# Films with (001) faces that contain nitrogen: calculated band gap and ionisation energy

The following table summarises the band gap and ionisation energy of 12 films with (001) faces that contain nitrogen, each calculated with r2SCAN as implemented in VASP. The geometries entering these calculations come from a prior relaxation with PBEsol.

| crystal | crystal structure | film | band gap (eV) | ionisation energy (eV) |
|---|---|---|---|---|
| AlN(001) | rock salt | 10.1 Å | 3.837 | 4.95 |
| GaN(001) | rock salt | 12.7 Å | 0.623 | 4.79 |
| Sc2GaN3(001) | I4/mmm | 13.2 Å | 0.660 | 3.57 |
| AlNO4(001) | P2_1 | 7.9 Å | 2.102 | 8.59 |
| TaNO(001) | P2_1/c | 10.2 Å | 2.140 | 7.18 |
| AlGaInN3(001) | P2_1 | 14.7 Å | 2.050 | 6.35 |
| SiGeN2O(001) | P2_1 | 9.6 Å | 3.185 | 6.75 |
| Ta3N5(001) | – | 10 Å, Ta at the surface | 1.529 | 4.84 |
| Sc2InN3(001) | – | 10 Å, Sc at the surface | 0.960 | 3.81 |
| YScInN3(001) | – | 10 Å, Y at the surface | 0.808 | 2.86 |
| TiMoN2O2(001) | C2/m | 6.3 Å | 1.669 | 6.54 |
| ScN(001) | rock salt | 4.5 Å | 0.852 | 3.43 |

The ionisation energy ranges from 2.86 eV for YScInN3(001) to 8.59 eV for AlNO4(001). In most cases, a higher ionisation energy goes together with a larger band gap.

A comparison of GaN(001) with ScN(001) runs against this tendency: GaN(001) has a higher ionisation energy (4.79 eV against 3.43 eV), and yet its band gap, 0.623 eV, is smaller than the 0.852 eV of ScN(001). The 4 crystals that contain oxygen have a mean ionisation energy of 7.26 eV, compared with 4.33 eV for the remaining crystals.